Lattice parameters c of crystals of space group Pbcn that contain oxygen

I calculated the lattice parameters c of 6 crystals of space group Pbcn that contain oxygen with r2SCAN+rVV10, using the unnamed code, and collect the results in the table below. The mean atomic mass follows from the formula and does not depend on the calculations.

| crystal | mean atomic mass (u) | c (Å) |
|---|---|---|
| CO2 | 14.67 | 5.651 |
| TiO2 | 26.62 | 4.886 |
| In2O3 | 55.53 | 5.596 |
| NbAlO4 | 30.65 | 4.751 |
| PbO2 | 79.73 | 5.452 |
| Y2O3 | 45.16 | 5.863 |

I see no systematic connection between the mean atomic mass and the lattice parameter c in these data. I find the largest lattice parameter c for Y2O3 (5.863 Å) and the smallest lattice parameter c for NbAlO4 (4.751 Å).